For 12 crystals of space group P-6m2, density, formation energy and net spin moment per atom were computed at the PBEsol level using VASP and are summarized in the table.

| crystal | density (g/cm³) | formation energy (eV/atom) | net moment per atom (μB) |
|---|---|---|---|
| Fe6Si2GeSn3 | 7.56 | −0.14 | 0.6 |
| TiPbN2 | 7.78 | 0.07 | 0.2 |
| CrMoN2 | 8.14 | −0.45 | 0.3 |
| Fe2SbTe | 8.91 | −0.04 | 0.6 |
| SrEuTl4 | 9.90 | −0.39 | 1.2 |
| TaAlCo6 | 10.27 | −0.18 | 0.7 |
| Ta2Nb2CrN5 | 10.93 | −1.16 | 0.0 |
| Fe6NiPt | 11.32 | 0.05 | 0.8 |
| Co6NiPt | 11.41 | −0.04 | 1.4 |
| Ta3Mn3Sn2 | 12.12 | 0.11 | 0.6 |
| CoRu7 | 12.25 | 0.04 | 0.1 |
| DyFePt4 | 16.06 | −0.53 | 1.2 |

- Among the listed crystals, formation energy is highest for Ta3Mn3Sn2 (0.11 eV/atom) and lowest for Ta2Nb2CrN5 (−1.16 eV/atom).
- No correlation between density and formation energy can be identified from these values.
- Crystals that contain nitrogen (3 in total) show a mean formation energy of −0.51 eV/atom, compared with −0.12 eV/atom for the others.